### Results for crystals of space group Cmc2_1 that contain oxygen, minimum direct gaps

What follows is a table of minimum direct gaps for 7 crystals of space group Cmc2_1 that contain oxygen, computed with G0W0@PBE in VASP 6.6.1. All calculations start from structures already relaxed with rev-vdW-DF2. Mean atomic mass in the table comes from the formula, not from the calculations.

| crystal | mean atomic mass (u) | minimum direct gap (eV) |
|---|---|---|
| ZnGeO2 | 43 | 2.938 |
| GeO | 44 | 2.927 |
| ZnSnO2 | 54 | 1.953 |
| GeSnO2 | 56 | 2.677 |
| SnO | 67 | 2.047 |
| GePbO2 | 78 | 2.026 |
| SnPbO2 | 89 | 1.925 |

For SnPbO2 the minimum direct gap is 1.925 eV, the smallest in the set, whereas ZnGeO2 reaches 2.938 eV, the largest. In general, a larger minimum direct gap goes with a lower mean atomic mass in this table. An exception shows up with SnO, whose minimum direct gap of 2.047 eV is larger than that of ZnSnO2 (1.953 eV). Its mean atomic mass, 67 u, is nonetheless higher than the 54 u of ZnSnO2. The 4 crystals that contain germanium have a mean minimum direct gap of 2.642 eV, the others one of 1.975 eV.